**Density of states near the Fermi level and distance to the site's neighbours for a set of manganese-doped crystals**

Here we look at 6 manganese-doped crystals. Their density of states near the Fermi level and distance to the site's neighbours were calculated in the unnamed code with HISS, and the table below shows the results.

```
crystal  crystal structure                      defect  DOS within 0.4 eV of the Fermi level (states/eV per atom)  mean distance to neighbours (Å)
NiSi2             fluorite  Mn-doped, cell of 24 atoms                                                      0.145                            2.401
Al5Mo               P6_322  Mn-doped, cell of 36 atoms                                                      0.161                            2.725
WB2               P6_3/mmc  Mn-doped, cell of 48 atoms                                                      0.212                            2.291
Cu3Sn             P6_3/mmc  Mn-doped, cell of 24 atoms                                                      0.217                            2.767
TiCr2          cubic Laves  Mn-doped, cell of 24 atoms                                                      0.350                            2.371
VRh                 P4/mmm  Mn-doped, cell of 32 atoms                                                      0.529                            2.567
```

The density of states near the Fermi level ranges from 0.145 states/eV per atom for Mn-doped NiSi2 up to 0.529 states/eV per atom for Mn-doped VRh. The density of states near the Fermi level and the distance to the site's neighbours do not appear to be related in any clear way for these crystals.